### On the maximum gap near the Fermi level and substitution energy of point defects in crystals that contain strontium

The table below lists the maximum gap near the Fermi level and substitution energy of 12 point defects in crystals that contain strontium, all calculated at the PBEsol level with the unnamed code.

```
crystal,crystal structure,defect,max. gap near the Fermi level (eV),substitution energy (eV)
SrYCuSe3,Cmcm,"Zn-doped, cell of 36 atoms",1.002,0.564
SrTe,rock salt,"Zn-doped, cell of 32 atoms",1.451,3.938
SrTiGeO5,P2_1/c,"V-doped, cell of 32 atoms",2.776,-1.616
SrMoO4,I4_1/a,"Ta-doped, cell of 24 atoms",3.517,0.233
SrTiO3,I4/mcm,"Y-doped, cell of 40 atoms",2.275,-0.491
SrSc2O4,Cmcm,"Lu-doped, cell of 42 atoms",2.696,0.239
Sr2NbAlO6,Fm-3m,"Ge-doped, cell of 40 atoms",3.102,5.122
Sr4SnO6,R-3c,"In-doped, cell of 44 atoms",3.132,2.493
SrCa4O5,C2/m,"S-doped, cell of 30 atoms",3.151,3.050
SrBi2O6,P-31m,"S-doped, cell of 27 atoms",0.686,1.973
SrSiO3,cubic perovskite,"S-doped, cell of 40 atoms",2.238,5.653
BaSrTi2O6,Cm,"K-doped, cell of 40 atoms",2.071,4.300
```

Within this table, the substitution energy and the maximum gap near the Fermi level show no clear relation to one another.